The table lists minimum optical phonon frequency, Young's modulus, bulk modulus and maximum zone-centre phonon frequency without LO shift for 16 crystals of space group Pmm2. All values were calculated with MACE-MPA-0 in MACE 0.3.16.

| crystal | min. optical phonon at Γ (cm⁻¹) | Young's modulus (GPa) | bulk modulus (GPa) | max. phonon at Γ, no LO shift (cm⁻¹) |
|---|---|---|---|---|
| RbYTeO | 24.4 | 12 | 25.7 | 360.9 |
| In2CuAg | 37.0 | 23 | 40.1 | 167.6 |
| RbTiSeO | 45.5 | 28 | 34.8 | 356.1 |
| Mg3CdTe3Se | 37.1 | 34 | 35.9 | 253.2 |
| Al4BiSb3 | 52.5 | 59 | 52.1 | 283.9 |
| Zr3Hf4Sn | 44.3 | 96 | 98.4 | 126.7 |
| Zr4Hf3In | 46.7 | 103 | 98.0 | 126.8 |
| ZrVCu6 | 102.9 | 121 | 132.1 | 225.2 |
| Hf2SeN | 77.3 | 170 | 159.9 | 355.0 |
| Al6Co2NiCuRh2 | 52.7 | 208 | 180.0 | 343.9 |
| CrFeCoNi | 110.9 | 234 | 172.2 | 238.4 |
| Co5Rh | 71.1 | 251 | 206.6 | 269.4 |
| Co5Re3 | 64.5 | 267 | 258.5 | 224.2 |
| FeNi2Ir | 109.7 | 292 | 231.9 | 248.1 |
| NbMoN2 | 175.6 | 410 | 392.9 | 554.3 |
| Ir5Re3 | 79.0 | 507 | 393.6 | 179.9 |

Crystals with a higher bulk modulus mostly have a higher Young's modulus as well. The rule has exceptions. The tendency fails for In2CuAg and RbTiSeO. The bulk modulus is 40.1 GPa for In2CuAg and 34.8 GPa for RbTiSeO. The Young's modulus is 23 GPa for In2CuAg and 28 GPa for RbTiSeO, so that of In2CuAg is lower. Of the crystals in the table, Ir5Re3 has the highest Young's modulus, at 507 GPa. The lowest Young's modulus belongs to RbYTeO, at 12 GPa.